The table lists 9 films with (110) faces with their mean nearest-neighbour distance and work function. All values were calculated with LDA in VASP 6.6.1.

```
crystal          crystal structure                    film  mean nearest-neighbour distance (Å)  work function (eV)
HfTiN2(110)                 P4/mmm                   4.3 Å                               2.0893               3.037
Al4NiCu2Ag(110)                  –  8 Å, Ni at the surface                               2.3881               3.945
Al2CoCu(110)                P4/mmm                   6.0 Å                               2.4248               4.937
W2Mo(110)                     Cmme                   3.8 Å                               2.4493               4.494
NiIrRu2(110)                     –  8 Å, Ni at the surface                               2.4869               5.196
BeAlAu4(110)                     –  9 Å, Be at the surface                               2.5109               5.222
TaMo4(110)                    I4/m                   5.0 Å                               2.5286               4.159
NbAs(110)                   I4_1md                   6.1 Å                               2.5338               4.105
Na3Pb2(110)                   C2/m                  10.1 Å                               3.1641               2.520
```

Across these crystals, the mean nearest-neighbour distance says little about the work function. At the top of the range in mean nearest-neighbour distance is Na3Pb2(110), with 3.1641 Å. At the bottom is HfTiN2(110), with 2.0893 Å.